We calculate the maximum atomic spin moment, change in volume per atom and distance to the site's neighbours of 10 point defects in crystals that contain copper. We use PBEsol and run the calculations in the unnamed code. The table below shows the results.

| crystal | crystal structure | defect | max. spin moment of an atom (μB) | change in volume (%) | mean distance to neighbours (Å) |
|---|---|---|---|---|---|
| Ba2CuO2F | R-3m | Mg-doped, cell of 42 atoms | 0.0 | 0.66 | 1.88 |
| GaCuO2 | P6_3/mmc | N-doped, cell of 32 atoms | 0.1 | 0.40 | 1.91 |
| CuPN2 | I-42d | Al-doped, cell of 32 atoms | 0.2 | 1.85 | 1.85 |
| In2CuO4 | spinel | Co-doped, cell of 28 atoms | 0.6 | -3.59 | 1.92 |
| Sr2CoCu2S2O2 | I4/mmm | Zn-doped, cell of 36 atoms | 1.6 | 1.96 | 2.36 |
| Cu2O | Pn-3m | Mo-doped, cell of 48 atoms | 2.1 | 1.14 | 2.06 |
| Cu2ZnSnSe4 | I-4 | 12.5% Cr | 2.4 | -1.08 | 2.37 |
| CrCuS2 | R3m | Mn-doped, cell of 28 atoms | 2.5 | -1.31 | 2.40 |
| Ba2SmCu3O7 | Pmmm | 16.7% Li | 4.9 | -0.21 | 2.04 |
| SmCu4Ag | F-43m | Au-doped, cell of 24 atoms | 5.5 | -0.17 | 2.97 |

The distance to the site's neighbours and the maximum atomic spin moment tend to rise together. A larger distance to the site's neighbours usually goes with a larger maximum atomic spin moment. Ba2SmCu3O7 with 16.7% Li has a distance to the site's neighbours of 2.04 Å and a maximum atomic spin moment of 4.9 μB. Zn-doped Sr2CoCu2S2O2 has a larger distance to the site's neighbours, 2.36 Å. Its maximum atomic spin moment, 1.6 μB, is nonetheless smaller. This pair goes against the trend.

The mean distance to the site's neighbours is 2.03 Å for the 6 crystals that contain oxygen and 2.40 Å for all others. The distance to the site's neighbours of Mo-doped Cu2O is 2.06 Å. The distance to the site's neighbours of Ba2SmCu3O7 with 16.7% Li is 2.04 Å, nearly the same. Yet the maximum atomic spin moment is 2.1 μB for Mo-doped Cu2O and 4.9 μB for Ba2SmCu3O7 with 16.7% Li. Al-doped CuPN2 shows the smallest distance to the site's neighbours, 1.85 Å. Au-doped SmCu4Ag shows the largest, 2.97 Å.